For 11 point defects in crystals that contain zinc the table gives maximum gap near the Fermi level and distance to the site's neighbours, each value calculated at the HSE06 level with the unnamed code.

| crystal | crystal structure | defect | max. gap near the Fermi level (eV) | mean distance to neighbours (Å) |
|---|---|---|---|---|
| Zn2GeSnAs4 | I-4 | In-doped, cell of 40 atoms | 0.8 | 2.614 |
| ZnAg2SiO4 | Pc | Cd-doped, cell of 32 atoms | 2.1 | 2.154 |
| ZnAg2GeSe4 | I-4 | Cl-doped, cell of 32 atoms | 0.6 | 2.721 |
| ZnTe | wurtzite | Pb-doped, cell of 36 atoms | 1.5 | 3.054 |
| ZnS | wurtzite | W-doped, cell of 36 atoms | 2.3 | 2.354 |
| ZnO | zinc blende | Te-doped, cell of 32 atoms | 1.6 | 2.486 |
| Cu2ZnSnS4 | I-42m | 12.5% Hf | 1.4 | 2.409 |
| ZnCu2SiSe4 | Pmn2_1 | 25% Cd | 1.7 | 2.645 |
| InGaZnO4 | R3m | Co-doped, cell of 28 atoms | 3.3 | 1.982 |
| ZnSnO3 | R-3 | 12.5% Ta | 3.3 | 2.002 |
| ZnSiO3 | R-3 | 25% Sn | 5.0 | 2.013 |

On the whole, the larger the distance to the site's neighbours, the smaller the maximum gap near the Fermi level, as a rule rather than without fail. An exception is ZnCu2SiSe4 with 25% Cd: its distance to the site's neighbours is larger than that of Cu2ZnSnS4 with 12.5% Hf (2.645 Å against 2.409 Å), yet its maximum gap near the Fermi level is larger (1.7 eV against 1.4 eV). Likewise, if you compare Pb-doped ZnTe with In-doped Zn2GeSnAs4, you find that the distance to the site's neighbours of Pb-doped ZnTe is larger, at 3.054 Å versus 2.614 Å, but the maximum gap near the Fermi level of Pb-doped ZnTe (1.5 eV) is larger than that of In-doped Zn2GeSnAs4 (0.8 eV). Of all the crystals here, the distance to the site's neighbours is largest for Pb-doped ZnTe (3.054 Å) and smallest for Co-doped InGaZnO4 (1.982 Å). If you split the table, the 5 crystals that contain oxygen come to a mean distance to the site's neighbours of 2.127 Å, and the rest to 2.633 Å.